**Crystals that contain molybdenum, degree of spin polarisation near the Fermi level and Fermi velocity**

I calculated the degree of spin polarisation near the Fermi level and Fermi velocity of 7 crystals that contain molybdenum with PBE in the unnamed code, and the table below lists the results.

```
crystal,structure,degree of spin polarisation (%),mean Fermi velocity (×10⁵ m/s)
TiCo2Mo,Heusler,43.08,3.14
NiMoSi,half-Heusler,25.35,1.96
Co2NiMo,Pmm2,20.95,2.43
RuMo,CsCl type,18.38,3.36
VMoN2,P4/mmm,15.97,3.65
CoMo,CsCl type,12.47,3.46
CoMo,R-3m,8.33,4.14
```

The degree of spin polarisation near the Fermi level ranges from 8.33 % for CoMo (R-3m) to 43.08 % for TiCo2Mo. Where the degree of spin polarisation near the Fermi level is higher, the Fermi velocity tends to be lower, with some exceptions. Compare TiCo2Mo with NiMoSi: the first has the higher degree of spin polarisation near the Fermi level (43.08 % against 25.35 %) and still the higher Fermi velocity (3.14 ×10⁵ m/s against 1.96 ×10⁵ m/s).